**Table of density and volume per atom for crystals that contain platinum**

Calculated with PBE in VASP, the density and volume per atom of 18 crystals that contain platinum are collected in the table below. The column for mean atomic mass is derived from the formula alone.

```
crystal     structure  density (g/cm³)  mean atomic mass (u)  volume per atom (Å³)
HgPt2            R-3m             19.0                   197                  17.2
SrNiPt3          P4mm             12.5                   146                  19.4
TaPtCl         P4/nmm             13.2                   137                  17.2
PtGe            P2_13             13.2                   134                  16.9
PdPt2Se3        P-3m1             10.9                   122                  18.7
PdPtSe2          Pmmm              8.5                   115                  22.4
Sr3Pt          I4/mmm              5.6                   114                  34.0
Sr3Pt      Cu3Au type              5.6                   114                  34.1
Pd3PtSe4       P4_2/m              8.4                   104                  20.6
SrPt4Ge12        Im-3              8.6                   102                  19.8
PtH         NiAs type             17.6                    98                   9.2
PtS2             Cmmm              7.6                    86                  19.0
PtS2           rutile              7.6                    86                  18.9
Al2Pt           P-6m2              8.8                    83                  15.6
Al3Pt           P-4m2              6.5                    69                  17.7
Ga2PtCl4         Amm2              4.0                    68                  28.1
PtSeS4             P1              4.5                    67                  24.8
PtH3       Cu3Au type             12.7                    50                   6.5
```

With 34.1 Å³, Sr3Pt (Cu3Au type) has the largest volume per atom listed, while PtH3 has the smallest at 6.5 Å³. Volume per atom and density tend to move in opposite directions here: a higher density mostly comes with a smaller volume per atom. Compared with Al3Pt, SrPt4Ge12 has the higher density (8.6 g/cm³ against 6.5 g/cm³), yet its volume per atom, at 19.8 Å³ against 17.7 Å³, is larger. Heavier atoms explain why SrPt4Ge12 is denser than Al3Pt even with a larger volume per atom. Its mean atomic mass is 102 u, compared with 69 u for Al3Pt, and density is mean atomic mass divided by volume per atom. HgPt2 and PtH3 also run against the trend. With 19.0 g/cm³ against 12.7 g/cm³, HgPt2 has the higher density, but its volume per atom of 17.2 Å³ is larger than the 6.5 Å³ found for PtH3. Although HgPt2 has the larger volume per atom, it is the denser of the two because its atoms are heavier on average, 197 u against 50 u for PtH3. Since density is the mean atomic mass divided by the volume per atom, this accounts for the difference. For SrNiPt3, density is 12.5 g/cm³ and volume per atom is 19.4 Å³. For PtH3, density is nearly the same at 12.7 g/cm³, while volume per atom is clearly different at 6.5 Å³.